The table below lists maximum atomic spin moment and lattice parameter c for 10 crystals of space group C2, all calculated with PBE+D3(BJ) in VASP.

| crystal | max. spin moment of an atom (μB) | c (Å) |
|---|---|---|
| NiRhCl6 | 0.882 | 5.9115 |
| NiOsCl6 | 1.282 | 5.9877 |
| NiRuCl6 | 1.182 | 5.9643 |
| CdCu2SnO4 | 0.463 | 7.8369 |
| VAgP2Se6 | 1.902 | 6.8067 |
| NiIrCl6 | 1.134 | 5.9333 |
| TiNbI8 | 0.701 | 6.8630 |
| TiRhCl6 | 0.416 | 6.1089 |
| NiPSeS2 | 1.092 | 6.5064 |
| GdYBr6 | 6.765 | 6.7890 |

In this table, maximum atomic spin moment and lattice parameter c don't appear to be related in any clear way. GdYBr6 has the largest maximum atomic spin moment here (6.765 μB), and TiRhCl6 the smallest (0.416 μB).